The table below contains 11 point defects in crystals that contain germanium, together with their defect formation energy and maximum gap near the Fermi level as calculated in VASP 6.6.1 with PBEsol.

| crystal | crystal structure | defect | defect formation energy (eV) | max. gap near the Fermi level (eV) |
|---|---|---|---|---|
| Si2GeN4 | P2_1/m | Ge-on-Si antisite (site 1 of 2), cell of 28 atoms | 2.479 | 3.4 |
| SiGe4SnN8 | Pm | Cu interstitial, cell of 29 atoms | 2.306 | 0.9 |
| Si3Ge7 | R3m | Ge-on-Si antisite (site 3 of 3), cell of 30 atoms | -0.063 | 0.3 |
| GeSn3O8 | P2/m | O vacancy (site 1 of 4), cell of 23 atoms | 4.182 | 0.3 |
| SiGe2SnO8 | Cmmm | O vacancy (next to 2 Ge and 1 Sn), cell of 23 atoms | 3.984 | 2.1 |
| In2SiGeO7 | Cm | Li interstitial, cell of 34 atoms | -0.677 | 2.4 |
| SiGe3Sn2N8 | C2/m | Li interstitial, cell of 29 atoms | 1.382 | 0.8 |
| Ru4Si3Ge | R3 | H interstitial, cell of 33 atoms | 0.548 | 0.2 |
| SiGeO4 | Pc | Si-on-Ge antisite, cell of 24 atoms | -3.544 | 4.6 |
| Zr3GeO8 | I-42m | O vacancy (3-fold site), cell of 47 atoms | 6.136 | 2.6 |
| SiGe | Pmma | Si-on-Ge antisite, −1.2% biaxial strain in the (100) plane, cell of 32 atoms | 0.004 | 0.3 |

Knowing the defect formation energy of a crystal in this table gives no clear indication of its maximum gap near the Fermi level. Separating the 5 crystals that contain oxygen from the rest gives a mean maximum gap near the Fermi level of 2.4 eV for the former and 1.0 eV for the latter. The defects are neutral, and their energies refer to atoms exchanged with the pure elements.